# A table of change in volume per atom and distance to the site's neighbours for point defects in crystals that contain nitrogen

We calculated the change in volume per atom and distance to the site's neighbours of 16 point defects in crystals that contain nitrogen with PBEsol, using VASP, and list them in the table.

| crystal | crystal structure | defect | change in volume (%) | mean distance to neighbours (Å) |
|---|---|---|---|---|
| SrMg2N2 | P4mm | Si-doped, cell of 40 atoms | 3.39 | 2.737 |
| Sc3InN4 | P2/c | Pb-doped, cell of 32 atoms | 1.65 | 2.390 |
| Ga3AlN4 | P3m1 | Se-doped, cell of 32 atoms | 5.50 | 2.333 |
| WMoN2 | P3m1 | 4.17% S | 1.76 | 2.314 |
| Ta4N5 | I4/m | P-doped, cell of 36 atoms | 2.82 | 2.306 |
| ScAl2In2N5 | R3m | 16.7% Cd | 2.61 | 2.259 |
| Hf5TiN6 | P4/mmm | 10% Zr | 0.36 | 2.250 |
| TaWMoN3 | R3 | Nb-doped, cell of 24 atoms | 0.53 | 2.193 |
| ZnGeN2 | R3m | Ag-doped, cell of 28 atoms | 1.62 | 2.158 |
| BaCuN | C2/c | P-doped, cell of 36 atoms | 3.31 | 2.121 |
| Ti8Al4CN3 | P-3m1 | 16.7% O | −0.15 | 2.104 |
| ZnSnN2 | R3m | Cu-doped, cell of 28 atoms | −0.39 | 2.030 |
| Si2GeN4 | Imma | C-doped, cell of 28 atoms | 1.11 | 1.938 |
| Ga3InN4 | P3m1 | 8.33% Ge | 0.82 | 1.927 |
| GaAlN2 | P3m1 | 11.1% Ge | 0.92 | 1.910 |
| Al2GaInN4 | P-42m | Ge-doped, cell of 32 atoms | −1.42 | 1.897 |

The change in volume per atom ranges from −1.42 % for Ge-doped Al2GaInN4 up to 5.50 % for Se-doped Ga3AlN4. The change in volume per atom and the distance to the site's neighbours largely go together: a larger change in volume per atom usually comes with a larger distance to the site's neighbours. P-doped BaCuN and Pb-doped Sc3InN4 provide a counterexample. The change in volume per atom of P-doped BaCuN is larger (3.31 % against 1.65 %), but the distance to the site's neighbours of P-doped BaCuN is smaller (2.121 Å against 2.390 Å). The comparison of C-doped Si2GeN4 and Hf5TiN6 with 10% Zr gives one more exception, because C-doped Si2GeN4 has the larger change in volume per atom (1.11 % against 0.36 %) and still a distance to the site's neighbours that is smaller, namely 1.938 Å for C-doped Si2GeN4 compared with 2.250 Å for Hf5TiN6 with 10% Zr.